Calculated minimum direct gap, surface energy and mean nearest-neighbour distance of films with (11-20) faces

Below are 9 films with (11-20) faces with their minimum direct gap, surface energy and mean nearest-neighbour distance. Every value comes from a PBEsol calculation in VASP.

| crystal | crystal structure | film | minimum direct gap (eV) | surface energy (J/m²) | mean nearest-neighbour distance (Å) |
|---|---|---|---|---|---|
| CaCuSb(11-20) | P6_3/mmc | 8.8 Å | 0.753 | 1.0 | 2.677 |
| GaN(11-20) | R-3m | 6.3 Å | 0.609 | 1.6 | 1.668 |
| Sn2TeSe(11-20) | R-3m | 8.6 Å | 0.589 | 0.3 | 2.822 |
| AlGa2Sb2P(11-20) | P3m1 | 4.2 Å | 1.511 | 0.5 | 2.458 |
| GaIn2P3(11-20) | P3m1 | 8.1 Å | 1.458 | 0.7 | 2.427 |
| Al4PN3(11-20) | P3m1 | 8.2 Å | 0.950 | 1.0 | 1.908 |
| Al4AsP3(11-20) | R3m | 7.8 Å | 1.442 | 0.9 | 2.349 |
| KScO2(11-20) | R-3m | 8.0 Å | 2.545 | 1.1 | 2.198 |
| MgZnSe2(11-20) | R3m | 6.1 Å | 2.269 | 0.5 | 2.432 |

As a rule, though not without exceptions, a higher surface energy goes with a smaller mean nearest-neighbour distance in this table. Compare CaCuSb(11-20) with GaIn2P3(11-20): a higher surface energy for CaCuSb(11-20) (1.0 J/m² against 0.7 J/m²) comes with a larger mean nearest-neighbour distance (2.677 Å against 2.427 Å). The largest mean nearest-neighbour distance belongs to Sn2TeSe(11-20) (2.822 Å), the smallest mean nearest-neighbour distance to GaN(11-20) (1.668 Å).